Calculated with LDA in CP2K 2026.2, the volume per atom and density of 16 crystals of two elements are collected in the table below. Mean atomic masses in the table follow from the formulas and are not results of the calculations.

```
crystal    structure  volume per atom (Å³)  density (g/cm³)  mean atomic mass (u)
SnO        rock salt                  15.7              7.1                 67.35
TlCl       rock salt                  30.2              6.6                119.91
GaN      zinc blende                  11.2              6.2                 41.87
MoP2            C2/m                  14.2              6.2                 52.63
CrP        NiAs type                  11.6              5.9                 41.48
Ge2Sn           P3m1                  25.5              5.7                 87.99
Ge7Sn         Pmn2_1                  23.2              5.6                 78.39
GaAs     zinc blende                  22.2              5.4                 72.32
MgIn          P4/mmm                  22.4              5.2                 69.56
Si3Sn2          C2/m                  24.2              4.4                 64.33
Si3Sn            R3m                  22.6              3.7                 50.74
SiC             C2/c                  10.0              3.3                 20.05
Si3Ge             Pm                  20.1              3.2                 39.22
SiC               Cc                  10.5              3.2                 20.05
Si7Sn          I-42m                  20.9              3.1                 39.41
AlF3       ReO3 type                  11.3              3.1                 20.99
```

Of the crystals in the table, 6 contain silicon. Their mean density is 3.5 g/cm³, while the remaining ones average 5.7 g/cm³. As a rule, a higher mean atomic mass goes with a higher density in this table, though not in every case. Not every pair follows this. For MgIn, the mean atomic mass is higher than for GaN (69.56 u against 41.87 u), but the density is lower (5.2 g/cm³ against 6.2 g/cm³). MgIn has heavier atoms than GaN, yet it is less dense. The reason is the volume per atom, 22.4 Å³ for MgIn against 11.2 Å³ for GaN, since density equals mean atomic mass over volume per atom. A further exception is Ge2Sn: its mean atomic mass of 87.99 u is higher than the 67.35 u of SnO, yet its density, 5.7 g/cm³, is lower than that of SnO (7.1 g/cm³). Although the atoms of Ge2Sn are heavier, it is the less dense of the two because they take up more room, with a volume per atom of 25.5 Å³ against 15.7 Å³ for SnO. Since density is the mean atomic mass divided by the volume per atom, this accounts for the difference.